# Results for crystals that contain titanium: minimum optical phonon frequency and elastic constant C44

Each row gives minimum optical phonon frequency and elastic constant C44 for one of 13 crystals that contain titanium. The values come from GFN1-xTB calculations in tblite.

```json
[
  {"crystal": "Ti4MoN3", "structure": "P6_3/mmc", "min. optical phonon at Γ (cm⁻¹)": 40.49, "C44 (GPa)": 66.3},
  {"crystal": "TiGa3N4", "structure": "Pm-3m", "min. optical phonon at Γ (cm⁻¹)": -184.28, "C44 (GPa)": 73.3},
  {"crystal": "TiIn3N4", "structure": "Pm-3m", "min. optical phonon at Γ (cm⁻¹)": -284.48, "C44 (GPa)": 86.4},
  {"crystal": "TiSi4C5", "structure": "I-4m2", "min. optical phonon at Γ (cm⁻¹)": 137.00, "C44 (GPa)": 93.3},
  {"crystal": "HfTi4N5", "structure": "R-3m", "min. optical phonon at Γ (cm⁻¹)": 81.40, "C44 (GPa)": 108.4},
  {"crystal": "Ti5C2N3", "structure": "R-3m", "min. optical phonon at Γ (cm⁻¹)": 98.88, "C44 (GPa)": 109.6},
  {"crystal": "HfTi5CN5", "structure": "P3m1", "min. optical phonon at Γ (cm⁻¹)": 73.04, "C44 (GPa)": 110.2},
  {"crystal": "Ti4CN3", "structure": "Pm-3m", "min. optical phonon at Γ (cm⁻¹)": 210.23, "C44 (GPa)": 116.6},
  {"crystal": "HfTi3C3N", "structure": "R3m", "min. optical phonon at Γ (cm⁻¹)": 97.70, "C44 (GPa)": 120.8},
  {"crystal": "Ti4VC5", "structure": "R-3m", "min. optical phonon at Γ (cm⁻¹)": 121.35, "C44 (GPa)": 134.4},
  {"crystal": "HfTi6C7", "structure": "R-3m", "min. optical phonon at Γ (cm⁻¹)": 75.50, "C44 (GPa)": 138.7},
  {"crystal": "TiSi5N8", "structure": "F-43m", "min. optical phonon at Γ (cm⁻¹)": 225.79, "C44 (GPa)": 145.3},
  {"crystal": "TiSi4GeN8", "structure": "F-43m", "min. optical phonon at Γ (cm⁻¹)": 201.28, "C44 (GPa)": 145.4}
]
```

The elastic constant C44 ranges from 66.3 GPa for Ti4MoN3 to 145.4 GPa for TiSi4GeN8. The minimum optical phonon frequency and the elastic constant C44 tend to increase together in this table. The tendency does not hold for TiSi4C5 and HfTi6C7. Here TiSi4C5 has the higher minimum optical phonon frequency, 137.00 cm⁻¹ against 75.50 cm⁻¹, but a lower elastic constant C44, 93.3 GPa against 138.7 GPa. Imaginary phonon frequencies are given as negative numbers in this table. Where one appears, the structure is not stable in this form.